The following table gives calculated values of the density and formation energy for 11 crystals that contain gallium. All calculations were carried out with PBE in Quantum ESPRESSO 7.5.

```
crystal	structure	density (g/cm³)	formation energy (eV/atom)
LiGaO2	P4/mmm	5.2	-1.79
Ga3InCu4O8	P-3m1	6.1	-1.22
GaAl3N4	P-43m	3.9	-1.14
Sc2AlGaN4	P4/mmm	4.8	-1.13
Al2GaB2N5	R3m	4.0	-0.77
ScGaSb2Te5Se	Pm	5.2	-0.44
AlGa4PN4	Imm2	5.0	-0.43
GaP	wurtzite	4.0	-0.42
Ga4As3P	Cm	4.8	-0.36
Al3Ga3SbAs5	P3m1	4.4	-0.34
GaIn3Sb4	R3m	5.4	-0.12
```

The values of the density were scattered without a clear pattern when set against the formation energy. The values of the density spanned the range between GaAl3N4, with 3.9 g/cm³, and Ga3InCu4O8, with 6.1 g/cm³.